Films with (110) faces, mean nearest-neighbour distance, work function and surface energy

The table gives mean nearest-neighbour distance, work function and surface energy for 11 films with (110) faces, calculated with r2SCAN in VASP 6.6.1.

```
crystal	crystal structure	film	mean nearest-neighbour distance (Å)	work function (eV)	surface energy (J/m²)
LuAu(110)	CsCl type	9.8 Å	2.94	3.590	1.157
LiHg(110)	CsCl type	11.5 Å	2.83	3.691	0.579
PdSn4(110)	Ccce	8.6 Å	2.70	4.292	0.522
WMo2(110)	I4/mmm	11.1 Å	2.66	4.566	3.173
PtRu(110)	P4/mmm	11.4 Å	2.66	5.313	2.615
Ir(110)	fcc	8.1 Å	2.61	4.934	3.058
TaVRu2(110)	P4/mmm	6.2 Å	2.58	4.713	2.846
MgIr2Si(110)	Heusler	6.3 Å	2.53	4.422	1.559
Al2NiRh(110)	P4/mmm	4.1 Å	2.47	4.863	1.923
ZrTi2CN2(110)	I4mm	6.5 Å	2.10	2.866	1.512
SrB6(110)	Pm-3m	8.9 Å	1.87	4.913	3.028
```

The largest work function is that of PtRu(110), at 5.313 eV, and the smallest is that of ZrTi2CN2(110), at 2.866 eV. A higher surface energy tends to go with a larger work function, though not without exceptions. WMo2(110) and PtRu(110) go against this tendency. The surface energy of WMo2(110) is 3.173 J/m² and that of PtRu(110) is 2.615 J/m², but the work function of WMo2(110), 4.566 eV, is smaller than that of PtRu(110), 5.313 eV.